This table contains 7 films with (111) faces. For each, the density of states near the Fermi level, work function and surface energy were calculated with PBEsol in ABINIT 10.8.3.

| crystal | crystal structure | film | DOS within 0.2 eV of the Fermi level (states/eV per atom) | work function (eV) | surface energy (J/m²) |
|---|---|---|---|---|---|
| W(111) | bcc | 6.4 Å | 0.933 | 4.175 | 4.046 |
| Ta3Cu(111) | Cu3Au type | 9.3 Å | 1.230 | 4.731 | 2.538 |
| Rh(111) | fcc | 4.4 Å | 1.841 | 5.307 | 2.431 |
| Sc3Al(111) | Cu3Au type | 10.1 Å | 1.543 | 3.790 | 1.400 |
| Al2Pt(111) | antifluorite | 13.6 Å | 0.454 | 4.229 | 1.326 |
| Al(111) | fcc | 21.0 Å | 0.383 | 4.082 | 1.006 |
| Au(111) | fcc | 14.1 Å | 0.294 | 5.335 | 0.993 |

Ordering the crystals by surface energy shows that the density of states near the Fermi level is generally higher where the surface energy is higher. W(111) and Rh(111) depart from this tendency. The surface energy of W(111) is higher (4.046 J/m² against 2.431 J/m²), but its density of states near the Fermi level is lower (0.933 states/eV per atom against 1.841 states/eV per atom). Of all entries, W(111) has the highest surface energy (4.046 J/m²) and Au(111) the lowest surface energy (0.993 J/m²).